Results for crystals of two elements: volume per atom and elastic constant C11

The table lists 13 crystals of two elements with their volume per atom and elastic constant C11. All values were calculated with PBE in VASP.

```
crystal               volume per atom (Å³)  C11 (GPa)
Si2Sn (I-4m2)                         25.2      128.2
Li2Te (antifluorite)                  23.0       47.0
In2O (Pn-3m)                          22.6       57.4
SiGe (R-3m)                           21.9      156.0
LuGa3 (Cu3Au type)                    18.8      117.0
InCu (CsCl type)                      17.9       65.8
HfCo (CsCl type)                      15.8      235.4
Ge5C3 (P-43m)                         14.8      218.3
Ru2P (antifluorite)                   14.2      419.2
OsO3 (ReO3 type)                      13.4      566.8
NiO (R-3m)                             9.2      292.7
VN (WC type)                           8.6      620.0
MnB2 (P6/mmm)                          7.5      616.1
```

Crystals with a larger volume per atom tend to have a lower elastic constant C11. The rule is not strict. Si2Sn is an exception. Its volume per atom is larger than that of In2O (25.2 Å³ against 22.6 Å³). Yet its elastic constant C11, 128.2 GPa, is higher than that of In2O, 57.4 GPa. Another exception appears when SiGe is compared with InCu. SiGe has a larger volume per atom (21.9 Å³ against 17.9 Å³). Its elastic constant C11 is still higher (156.0 GPa against 65.8 GPa). The volume per atom reaches its maximum for Si2Sn and its minimum for MnB2. The two values are 25.2 Å³ and 7.5 Å³.